Calculations with r2SCAN in VASP 6.6.1 gave the density and mean nearest-neighbour distance of 7 crystals that contain niobium. These values are collected in the table. Mean atomic mass depends only on the formula. It is not a result of the calculations.

| crystal | density (g/cm³) | mean atomic mass (u) | mean nearest-neighbour distance (Å) |
|---|---|---|---|
| ZrHfNbAlO8 (I-4) | 6.796 | 43.13 | 1.891 |
| Ta2Nb3N5 (C2/m) | 10.932 | 71.07 | 2.158 |
| ZrHfTi2NbN5 (Imm2) | 8.162 | 52.84 | 2.178 |
| Nb2VCN2 (Amm2) | 7.427 | 46.13 | 2.180 |
| Ba2NbInO6 (Fm-3m) | 6.692 | 57.84 | 2.198 |
| Nb8Ni2SiSn (P422) | 8.291 | 83.95 | 2.565 |
| Nb6AlSb (F4_132) | 8.174 | 88.27 | 2.696 |

In mean nearest-neighbour distance, Nb6AlSb leads the table with 2.696 Å. ZrHfNbAlO8 comes last with 1.891 Å. Crystals with a higher mean atomic mass mostly have a larger mean nearest-neighbour distance as well. Ta2Nb3N5 is an exception. Its mean atomic mass is higher than that of Nb2VCN2, 71.07 u against 46.13 u. Yet its mean nearest-neighbour distance is smaller, 2.158 Å against 2.180 Å.